### A table of crystals that contain bromine with their band gaps

For 7 crystals that contain bromine, the band gaps given below were calculated with WC using GPAW. Before these calculations, the crystal structures had been relaxed with PBE+D3(BJ). The formula alone fixes the mean atomic mass, so this column is not a calculated result.

| crystal | structure | mean atomic mass (u) | band gap (eV) |
|---|---|---|---|
| AuBr | I4_1/amd | 138.44 | 1.60 |
| Sc2Bi2As3Br3 | C2/m | 97.23 | 0.00 |
| WMoP2Br2 | P-6m2 | 83.59 | 0.00 |
| InCuBr4 | C2/m | 83.00 | 0.31 |
| NbAlAs2Br2 | Pm | 71.59 | 0.21 |
| ScCuBr4 | C2/m | 71.35 | 0.32 |
| NbAlBr2N2 | Pm | 51.28 | 0.96 |

No clear link between mean atomic mass and band gap can be seen in these values. Whether every crystal listed here can actually be made is not settled by these calculations, and some are purely hypothetical.